Table of distance to the site's neighbours and change in volume per atom for point defects in crystals that contain silicon

Listed below are the calculated distance to the site's neighbours and change in volume per atom of 17 point defects in crystals that contain silicon. All values come from PBEsol calculations carried out in the unnamed code.

| crystal | crystal structure | defect | mean distance to neighbours (Å) | change in volume (%) |
|---|---|---|---|---|
| SiGe5N8 | Cc | S-doped, cell of 28 atoms | 2.2941 | 3.4 |
| ScCuSi | P-62m | Ta-doped, cell of 27 atoms | 2.9360 | -1.4 |
| Si7Ge | Cm | 2.38% Al | 2.4277 | 0.5 |
| CoSi | CsCl type | 6.25% In | 2.6040 | 4.6 |
| NiPdSi2 | Pmn2_1 | Fe-doped, cell of 32 atoms | 2.4844 | -1.6 |
| Hf5Si3 | P6_3/mcm | 5% Zr | 3.1659 | 0.2 |
| Co2SiGe | P2_1 | 12.5% Sb | 2.6747 | 2.8 |
| TiNb2MoSi8 | C222 | In-doped, cell of 24 atoms | 2.8825 | 2.7 |
| Mg2Si | antifluorite | Sb-doped, cell of 48 atoms | 2.7802 | 0.6 |
| BaSi2 | CdI2 type | 25% Sc | 3.0313 | -6.7 |
| MoSiSn | P3_212 | Bi-doped, cell of 27 atoms | 2.8740 | 1.4 |
| SiGe9 | R3m | In-doped, cell of 40 atoms | 2.5664 | 1.5 |
| W3Si5Ge | Fmm2 | 6.67% In | 2.7101 | 2.4 |
| Si3Ge3N8 | Pm | 8.33% Al | 1.8382 | 0.1 |
| Si9Ge | Cm | 11.1% B | 2.0573 | -9.0 |
| Pt2Si | I4/mmm | Sn-doped, cell of 24 atoms | 2.7587 | 2.5 |
| Si9C | R3m | N-doped, cell of 40 atoms | 1.6793 | 1.9 |

No clear connection between the change in volume per atom and the distance to the site's neighbours can be seen among these crystals. The change in volume per atom is largest for CoSi with 6.25% In, at 4.6 %, and smallest for Si9Ge with 11.1% B, at -9.0 %.